The values in the table are not measured but calculated: density of states near the Fermi level, volume per atom and density for 8 crystals of three elements, obtained with PBEsol in VASP 6.6.1. Keep in mind that the mean atomic mass needs no calculation of this kind, since the formula alone fixes it.

| crystal | structure | DOS within 0.2 eV of the Fermi level (states/eV per atom) | volume per atom (Å³) | mean atomic mass (u) | density (g/cm³) |
|---|---|---|---|---|---|
| Bi2P2Se3 | R-3m | 0.3 | 22.913 | 102.40 | 7.42 |
| Ag3SF2 | Immm | 0.3 | 15.546 | 65.61 | 7.01 |
| Ga2Cd3Pt3 | Pmm2 | 0.3 | 16.848 | 132.74 | 13.08 |
| Sr2InPd2 | C2/c | 0.4 | 24.913 | 100.58 | 6.70 |
| SrGaCu2 | R-3m | 0.5 | 20.317 | 71.11 | 5.81 |
| InPd2Ge | C222 | 0.5 | 16.958 | 100.07 | 9.80 |
| NaHfAl4 | Pm | 0.5 | 18.728 | 51.57 | 4.57 |
| ZrHfZn | I4mm | 0.9 | 19.367 | 111.70 | 9.58 |

On the whole, a higher mean atomic mass goes with a higher density in this table. Not every pair follows this. Although Bi2P2Se3 has a higher mean atomic mass than InPd2Ge (102.40 u against 100.07 u), its density is lower (7.42 g/cm³ against 9.80 g/cm³). For Bi2P2Se3, the heavier atoms would by themselves raise the density. Each atom, however, occupies more room than in InPd2Ge (22.913 Å³ against 16.958 Å³), and this is why Bi2P2Se3 ends up the less dense of the two. The highest density in the table is that of Ga2Cd3Pt3, at 13.08 g/cm³. At the other end stands NaHfAl4, with 4.57 g/cm³.